### Calculated density and lattice parameter a of crystals with the wurtzite structure

Listed below are the density and lattice parameter a of 16 crystals with the wurtzite structure, as calculated in SevenNet with SevenNet-0+D3(BJ). The column for the mean atomic mass is derived from the formula of each crystal rather than from the calculations.

\begin{tabular}{lrrr}
\hline
crystal & density (g/cm³) & a (Å) & mean atomic mass (u) \\
\hline
BP & 3.033 & 3.1671 & 21 \\
ZnSe & 5.261 & 3.9982 & 72 \\
GaN & 6.034 & 3.1970 & 42 \\
CdTe & 5.727 & 4.6108 & 120 \\
CdS & 4.739 & 4.1508 & 72 \\
GaAs & 5.239 & 4.0019 & 72 \\
ZnTe & 5.673 & 4.3001 & 96 \\
AlAs & 3.707 & 3.9975 & 51 \\
ZnS & 4.143 & 3.8026 & 49 \\
MgTe & 3.819 & 4.5157 & 76 \\
MgO & 2.813 & 3.2857 & 20 \\
InAs & 5.547 & 4.3105 & 95 \\
LiBr & 2.960 & 4.1069 & 43 \\
InP & 4.758 & 4.1672 & 73 \\
SiC & 3.241 & 3.0715 & 20 \\
GaP & 4.151 & 3.8404 & 50 \\
\hline
\end{tabular}

- Among these crystals, the lattice parameter a is largest for CdTe (4.6108 Å) and smallest for SiC (3.0715 Å).
- Crystals with a larger lattice parameter a tend to have a higher mean atomic mass as well, although the relation is not strict.
- Compared with AlAs, LiBr has the larger lattice parameter a (4.1069 Å against 3.9975 Å) and nevertheless the lower mean atomic mass (43 u against 51 u), contrary to the tendency.
- The mean lattice parameter a is 4.4755 Å for the 3 crystals that contain tellurium and 3.7767 Å for those that do not.